I calculated the volume per atom, Poisson's ratio and density of 8 crystals of space group Pm-3m with SevenNet-0, using SevenNet 0.13.0, and the values are collected in the table below.

| crystal | volume per atom (Å³) | Poisson's ratio | density (g/cm³) |
|---|---|---|---|
| Hf4CN3 | 11.88 | 0.3117 | 13.42 |
| LiPd2Bi | 17.65 | 0.4422 | 10.09 |
| Sr3PbO4 | 17.84 | 0.2792 | 6.21 |
| As | 20.32 | 0.2435 | 6.12 |
| LaLu3S4 | 20.98 | 0.3657 | 7.83 |
| CaMg3Se4 | 22.47 | 0.2992 | 3.96 |
| Pb4Se3S | 29.33 | 0.3037 | 7.77 |
| Ba3SiS | 40.70 | 0.2583 | 3.85 |

Where the density is higher, the Poisson's ratio is mostly higher as well. I'd point out Hf4CN3 and LiPd2Bi as a counterexample. Hf4CN3 has a density of 13.42 g/cm³ and LiPd2Bi one of 10.09 g/cm³, while their Poisson's ratios are 0.3117 and 0.4422, so the Poisson's ratio of Hf4CN3 is lower. The Poisson's ratio ranges from 0.2435 for As up to 0.4422 for LiPd2Bi.